## Results for crystals of two elements: densities of states near the Fermi level

Listed below are 14 crystals of two elements with their densities of states near the Fermi level, as obtained from PBEsol calculations in Quantum ESPRESSO. The geometries are those obtained from an earlier relaxation with PBE. Unlike the other columns, the mean atomic mass is determined by the composition alone and does not come from the calculations.

```
crystal              DOS within 0.2 eV of the Fermi level (states/eV per atom)  mean atomic mass (u)
NbW2 (I4/mmm)                                                            0.414                153.53
SiC (Imm2)                                                               0.135                 20.05
PtSi (Pnma)                                                              0.238                111.58
MoAs (P6_3/mmc)                                                          0.511                 85.44
CdSb (wurtzite)                                                          0.515                117.09
TiAl2 (Cmmm)                                                             0.438                 33.94
RhO2 (rutile)                                                            0.646                 44.97
NbCr2 (cubic Laves)                                                      1.113                 65.63
V2S5 (I4/mmm)                                                            0.672                 37.45
Mn3Pt (Cu3Au type)                                                       1.249                 89.97
W2B (I4/mcm)                                                             0.583                126.16
Ir2Ru (CdI2 type)                                                        0.922                161.84
MoN (P6_3/mmc)                                                           0.395                 54.98
Cu3Pt (Cu3Au type)                                                       0.458                 96.43
```

At the upper end of the range of density of states near the Fermi level lies Mn3Pt with 1.249 states/eV per atom. At the lower end lies SiC with 0.135 states/eV per atom. In this table, the mean atomic mass does not follow the density of states near the Fermi level in any clear way.